The table holds 11 arsenic-doped crystals with their distance to the site's neighbours, substitution energy and maximum gap near the Fermi level, all calculated with rev-vdW-DF2 using VASP.

| crystal | crystal structure | defect | mean distance to neighbours (Å) | substitution energy (eV) | max. gap near the Fermi level (eV) |
|---|---|---|---|---|---|
| Sc2Ge2S5 | P-3m1 | As-doped, cell of 36 atoms | 2.71 | 1.70 | 0.907 |
| WMoSe2S2 | P3m1 | As-doped, cell of 24 atoms | 2.55 | 1.42 | 0.671 |
| WMo3S8 | Pmm2 | As-doped, cell of 24 atoms | 2.54 | 2.02 | 0.605 |
| BiI | C2/m | As-doped, cell of 24 atoms | 2.81 | 0.12 | 0.605 |
| Mo2Se3S | P3m1 | As-doped, cell of 24 atoms | 2.56 | 1.33 | 0.590 |
| Sc2Ge2Te5 | P-3m1 | As-doped, cell of 36 atoms | 2.76 | 0.47 | 0.531 |
| WTe2 | P6_3/mmc | As-doped, cell of 24 atoms | 2.54 | 0.59 | 0.456 |
| WTeS | P-6m2 | As-doped, cell of 24 atoms | 2.58 | 1.50 | 0.439 |
| ZnPbS2 | R3m | As-doped, cell of 28 atoms | 2.48 | 2.19 | 0.426 |
| Sc4GeTe7 | P-3m1 | As-doped, cell of 36 atoms | 2.83 | 0.48 | 0.279 |
| Ge2Sb2Te5 | P-3m1 | As-doped, cell of 36 atoms | 2.77 | 0.64 | 0.261 |

As a rough rule, a larger distance to the site's neighbours comes with a lower substitution energy in these crystals. One exception is As-doped Sc2Ge2S5: its distance to the site's neighbours is larger than that of As-doped WTe2 (2.71 Å against 2.54 Å), yet its substitution energy is higher (1.70 eV against 0.59 eV). Similar distance to the site's neighbours, different substitution energy: As-doped WMoSe2S2 has 2.55 Å and 1.42 eV, As-doped WTe2 has 2.54 Å and 0.59 eV.